For 8 crystals of two elements, the table gives the density, Young's modulus, bulk modulus and Poisson's ratio as we calculate them with LDA, using VASP.

| crystal | density (g/cm³) | Young's modulus (GPa) | bulk modulus (GPa) | Poisson's ratio |
|---|---|---|---|---|
| AlCu3 (Fm-3m) | 7.758 | 111 | 164 | 0.3870 |
| VCr (CsCl type) | 7.377 | 181 | 256 | 0.3825 |
| SnO2 (fluorite) | 7.782 | 192 | 226 | 0.3579 |
| AlAg (WC type) | 7.107 | 102 | 116 | 0.3527 |
| IrO2 (Pa-3) | 13.063 | 412 | 351 | 0.3043 |
| WO3 (P4/nmm) | 7.034 | 272 | 210 | 0.2847 |
| FeAs2 (Pnnm) | 7.881 | 307 | 169 | 0.1965 |
| Li3Sb (Fm-3m) | 3.587 | 70 | 37 | 0.1818 |

IrO2 has the highest density in the table, 13.063 g/cm³, and Li3Sb has the lowest density, 3.587 g/cm³. In most cases, a higher Young's modulus goes with a higher density.

WO3 and AlCu3 go against this tendency. The Young's modulus of WO3 is higher (272 GPa against 111 GPa), yet its density is lower (7.034 g/cm³ against 7.758 g/cm³). We split the table into the 3 crystals that contain oxygen and the others. The mean density is 9.293 g/cm³ for the first group and 6.742 g/cm³ for the second.

Calculated with LDA, volumes tend to fall slightly below measured ones, and densities come out slightly high.